This table gives calculated values of the Fermi velocity and mean nearest-neighbour distance for 8 crystals of space group Cmmm, obtained with HSE06 in the unnamed plane-wave code.

| crystal | mean Fermi velocity (×10⁵ m/s) | mean nearest-neighbour distance (Å) |
|---|---|---|
| VW | 6.1 | 2.601 |
| NbMo | 8.4 | 2.744 |
| RuW | 6.0 | 2.599 |
| HfMo2N | 4.5 | 2.135 |
| NbW | 7.6 | 2.777 |
| Hf2TiN | 4.4 | 2.169 |
| TaW | 7.3 | 2.762 |
| TaRu | 5.4 | 2.691 |

Crystals with a higher Fermi velocity tend to have a larger mean nearest-neighbour distance. VW and TaRu run against this tendency. Although the Fermi velocity of VW is higher, 6.1 ×10⁵ m/s as against 5.4 ×10⁵ m/s, its mean nearest-neighbour distance (2.601 Å) is smaller than that of TaRu (2.691 Å). The members of the series VW 6.1 ×10⁵ m/s, NbW 7.6 ×10⁵ m/s, TaW 7.3 ×10⁵ m/s differ in a single element, taken from successive periods of one group. Their Fermi velocities go up at some steps and down at others. The Fermi velocity is highest for NbMo (8.4 ×10⁵ m/s) and lowest for Hf2TiN (4.4 ×10⁵ m/s).